Calculated density of states near the Fermi level, work function and surface energy of films with (11-20) faces

Listed below are 10 films with (11-20) faces with their density of states near the Fermi level, work function and surface energy, all calculated with PBE using VASP.

| crystal | crystal structure | film | DOS within 0.2 eV of the Fermi level (states/eV per atom) | work function (eV) | surface energy (J/m²) |
|---|---|---|---|---|---|
| PtRh(11-20) | R-3m | 5.5 Å | 2.14 | 5.11 | 2.12 |
| RhRu(11-20) | R-3m | 4.0 Å | 1.61 | 4.45 | 2.58 |
| TaN(11-20) | WC type | 7.3 Å | 0.55 | 4.42 | 3.07 |
| Al5Ni2(11-20) | R-3m | 7.1 Å | 0.54 | 4.26 | 1.29 |
| HfTiSbP(11-20) | P6_3mc | 7.5 Å | 0.65 | 4.19 | 1.49 |
| TiMoN2(11-20) | P-6m2 | 8.6 Å | 0.54 | 4.04 | 2.53 |
| PdPtBiSb(11-20) | P3m1 | 4.3 Å | 0.51 | 3.82 | 0.43 |
| TiWN(11-20) | P3m1 | 6.0 Å | 0.68 | 3.55 | 2.63 |
| MgHf(11-20) | WC type | 7.6 Å | 1.06 | 3.48 | 1.32 |
| Ti2O(11-20) | CdI2 type | 8.9 Å | 0.80 | 3.17 | 2.13 |

- PtRh(11-20) has the largest work function in the set, 5.11 eV, while Ti2O(11-20) has the smallest work function, 3.17 eV.
- The table shows no clear relation between the density of states near the Fermi level and the work function.
- The 4 crystals that contain titanium have a mean work function of 3.74 eV. The others have a mean work function of 4.26 eV.